# Computed formation energies, crystals that contain nickel

Calculated formation energies for 10 crystals that contain nickel are tabulated here. Method: PBEsol, program: Quantum ESPRESSO. The mean atomic mass follows directly from the formula and is not a calculated value.

```
crystal      structure  formation energy (eV/atom)  mean atomic mass (u)
ScNiO3            P4mm                       -1.90                  30.3
NiSb2O6          P-31m                       -1.17                  44.2
Ti4Ni4Si3Ge         Pm                       -0.87                  48.6
InNiBr3           Pnma                       -0.57                  82.6
NiMo2         fluorite                        0.72                  83.5
NiCu8Sn3         I-4m2                        0.01                  76.9
Co4NiSi10       I4/mmm                       -0.56                  38.4
CoNi5Ir2Si8         Pm                       -0.62                  60.1
Ni2Mo         P6_3/mmc                       -0.02                  71.1
Fe4Ni             Fmmm                        0.01                  56.4
```

As a rule, though not without exceptions, a crystal with a higher formation energy also has a higher mean atomic mass. Not every pair follows this. For Fe4Ni the formation energy is 0.01 eV/atom, for InNiBr3 it is -0.57 eV/atom, yet the mean atomic mass of Fe4Ni, at 56.4 u, is lower than the 82.6 u of InNiBr3. Ti4Ni4Si3Ge and Co4NiSi10 give one more exception. Although the formation energy of Co4NiSi10 is higher (-0.56 eV/atom compared with -0.87 eV/atom), the mean atomic mass of Co4NiSi10 is lower: 38.4 u compared with 48.6 u for Ti4Ni4Si3Ge. The formation energy spans -1.90 eV/atom (ScNiO3) to 0.72 eV/atom (NiMo2).